The table lists the change in volume per atom, substitution energy and distance to the site's neighbours of 13 antimony-doped crystals, calculated with LDA in CP2K 2026.2.

```
crystal	crystal structure	defect	change in volume (%)	substitution energy (eV)	mean distance to neighbours (Å)
SiP2	Pa-3	Sb-doped, cell of 24 atoms	4.1	1.694	2.59
Sc2Ge2Te5	P-3m1	Sb-doped, cell of 36 atoms	-0.8	0.539	2.83
Bi2Se3	R-3m	Sb-doped, cell of 35 atoms	0.2	1.056	2.98
Si4GeSn3	P-43m	Sb-doped, cell of 32 atoms	1.7	0.878	2.62
AlAgSeS	R3m	Sb-doped, +3% biaxial strain in the (0001) plane, cell of 28 atoms	1.3	1.009	2.68
SnSeS	P3m1	Sb-doped, −1.2% biaxial strain in the (0001) plane, cell of 27 atoms	0.3	1.657	2.89
MgPb2	P-6m2	Sb-doped, cell of 24 atoms	-0.2	0.144	3.29
Mo2TeSe2S	P3m1	Sb-doped, +1.6% biaxial strain in the (0001) plane, cell of 24 atoms	-0.5	1.002	2.76
Cd3Se2S	P-3m1	Sb-doped, cell of 24 atoms	2.7	1.909	2.85
KBi2	cubic Laves	Sb-doped, cell of 24 atoms	-0.6	0.068	3.26
Si2Ge2SnC	P3m1	Sb-doped, cell of 24 atoms	2.0	1.145	2.57
PbO	P6_3mc	Sb-doped, cell of 32 atoms	-0.9	0.812	2.10
Ge4Sn	R3m	Sb-doped, cell of 30 atoms	0.8	0.640	2.61
```

There is a tendency for the change in volume per atom to be larger where the substitution energy is higher. Sb-doped Bi2Se3 and Sb-doped Si4GeSn3 run against this tendency. Sb-doped Bi2Se3 has the higher substitution energy of the two (1.056 eV against 0.878 eV), yet its change in volume per atom is smaller (0.2 % against 1.7 %). Sb-doped Mo2TeSe2S and Sb-doped Ge4Sn likewise run against the tendency. With 1.002 eV, Sb-doped Mo2TeSe2S has a higher substitution energy than Sb-doped Ge4Sn, which has 0.640 eV. Nevertheless, the change in volume per atom of Sb-doped Mo2TeSe2S is smaller: -0.5 % versus 0.8 %. We consider neutral defects only. Their energies are computed for atoms exchanged with the pure elements.